### Calculated shear modulus, formation energy and Poisson's ratio for a set of crystals that contain zinc

Using BEEF-vdW within VASP, we calculated the shear modulus, formation energy and Poisson's ratio of 6 crystals that contain zinc. The results are collected in the table.

| crystal | shear modulus (GPa) | formation energy (eV/atom) | Poisson's ratio |
|---|---|---|---|
| TiZnCu2Se2S2 (Fmm2) | 19.71 | −0.697 | 0.3588 |
| MgZn3C4N8 (R-3m) | 33.13 | −0.191 | 0.3514 |
| Mg3ZnSi2 (Pn-3m) | 37.82 | −0.063 | 0.2258 |
| Zn3GaN4 (P-43m) | 41.70 | 0.378 | 0.3555 |
| ZnFeCo2 (Heusler) | 66.69 | −0.042 | 0.3204 |
| TiZn2GeO6 (R3) | 83.46 | −1.954 | 0.2899 |

The formation energy ranges from −1.954 eV/atom for TiZn2GeO6 to 0.378 eV/atom for Zn3GaN4. A comparison of the formation energy with the shear modulus yields no discernible pattern across this set.